**Crystals of two elements: mean nearest-neighbour distance, maximum zone-centre phonon frequency without LO shift and density of states near the Fermi level**

The table lists 10 crystals of two elements with their mean nearest-neighbour distance, maximum zone-centre phonon frequency without LO shift and density of states near the Fermi level. All values were calculated with PBEsol in CP2K 2026.2.

| crystal | mean nearest-neighbour distance (Å) | max. phonon at Γ, no LO shift (cm⁻¹) | DOS within 0.2 eV of the Fermi level (states/eV per atom) |
|---|---|---|---|
| PbSb (P4/mmm) | 3.16 | 89.72 | 0.6 |
| AuSn (NiAs type) | 2.83 | 161.94 | 0.3 |
| ZnAg (CsCl type) | 2.70 | 166.19 | 0.2 |
| GePb (zinc blende) | 2.77 | 173.00 | 0.2 |
| ZnAg3 (Cu3Au type) | 2.83 | 178.44 | 0.3 |
| AgRu (P4/mmm) | 2.63 | 214.96 | 1.4 |
| PtGe (zinc blende) | 2.42 | 233.44 | 0.4 |
| MnAl (P4/mmm) | 2.60 | 340.16 | 0.5 |
| TaC (zinc blende) | 2.07 | 648.81 | 0.3 |
| TaO2 (P4_2/mnm) | 2.00 | 675.11 | 0.4 |

On the whole, a crystal with a larger mean nearest-neighbour distance has a lower maximum zone-centre phonon frequency without LO shift. This is a tendency, not a law. ZnAg3 is an exception. Its mean nearest-neighbour distance is larger than that of ZnAg (2.83 Å against 2.70 Å). Yet its maximum zone-centre phonon frequency without LO shift is higher: 178.44 cm⁻¹ against 166.19 cm⁻¹. The maximum zone-centre phonon frequency without LO shift ranges from 89.72 cm⁻¹ for PbSb to 675.11 cm⁻¹ for TaO2.